### Crystals of two elements: transverse speed of sound, shear modulus, elastic constant C12 and longitudinal speed of sound

We list below the transverse speed of sound, shear modulus, elastic constant C12 and longitudinal speed of sound of 13 crystals of two elements. None of these numbers is measured: all come from PBE+D3(BJ) calculations run in the unnamed code.

```
crystal,transverse speed of sound (km/s),shear modulus (GPa),C12 (GPa),longitudinal speed of sound (km/s)
Ge3As4 (P-43m),2.42,31.4,37.45,4.2
PdBi2 (I4/mmm),1.37,22.5,64.60,2.9
AgRu3 (Cu3Au type),3.16,119.4,188.59,5.8
HgSe (zinc blende),1.26,12.5,44.29,2.9
PtSn2 (P-3m1),1.43,21.6,44.82,3.0
PtPb2 (P-3m1),1.02,13.7,34.84,2.3
PtTe2 (CdI2 type),2.00,41.4,55.08,3.5
TeSe3 (P3_121),1.68,16.1,11.94,3.0
ZnO (zinc blende),2.62,38.4,123.58,5.8
Si3As4 (P-43m),3.15,42.7,43.65,5.3
RuSe2 (Pa-3),3.50,100.4,62.15,5.9
CdSe (rock salt),2.10,31.1,41.09,4.0
PdRu3 (Cu3Au type),3.75,173.8,208.13,6.5
```

The elastic constant C12 is highest for PdRu3, at 208.13 GPa, and lowest for TeSe3, at 11.94 GPa. In most of the table, the shear modulus grows with the elastic constant C12, so that a higher elastic constant C12 tends to come with a higher shear modulus.

One exception: PdBi2 has a higher elastic constant C12 than Si3As4 (64.60 GPa against 43.65 GPa), while its shear modulus is lower (22.5 GPa against 42.7 GPa). Splitting the table in two, we find a mean elastic constant C12 of 152.96 GPa for the 3 crystals that contain ruthenium and of 50.13 GPa for the rest.